**Results for crystals that contain barium: maximum zone-centre phonon frequency without LO shift, minimum optical phonon frequency and volume per atom**

For 9 crystals that contain barium, the maximum zone-centre phonon frequency without LO shift, minimum optical phonon frequency and volume per atom were calculated with rigid-ion Morse using LAMMPS 22 Jul 2025. The results are collected in the following table.

| crystal | structure | max. phonon at Γ, no LO shift (cm⁻¹) | min. optical phonon at Γ (cm⁻¹) | volume per atom (Å³) |
|---|---|---|---|---|
| Ba4SrO5 | I4/m | 384.00 | 88.56 | 20.04 |
| Ba2ZrSnO6 | P4/mmm | 838.96 | 97.11 | 14.43 |
| Ba2SrSn3O9 | P4/mmm | 735.76 | 81.60 | 13.85 |
| BaSc2TiO6 | R32 | 862.45 | −195.52 | 13.24 |
| BaSc2SnO6 | R32 | 847.11 | −179.50 | 13.23 |
| BaGeO3 | R-3m | 882.10 | 86.34 | 13.17 |
| BaFe2SnO6 | R32 | 819.46 | −182.21 | 11.95 |
| Ba2SiGeO6 | Fm-3m | 781.75 | −63.99 | 11.67 |
| BaTiAl2O6 | P4/mmm | 855.52 | −245.20 | 10.74 |

In general, the volume per atom is larger where the minimum optical phonon frequency is higher. Against this tendency, Ba2SiGeO6 has a higher minimum optical phonon frequency than BaSc2TiO6 (−63.99 cm⁻¹ and −195.52 cm⁻¹) but a smaller volume per atom (11.67 Å³ and 13.24 Å³). Of all crystals listed, Ba4SrO5 shows the largest volume per atom (20.04 Å³). At the other end of the range stands BaTiAl2O6, with 10.74 Å³. By convention, imaginary phonon frequencies appear in the table with a negative sign. A structure exhibiting one or more of them is not stable in its present form.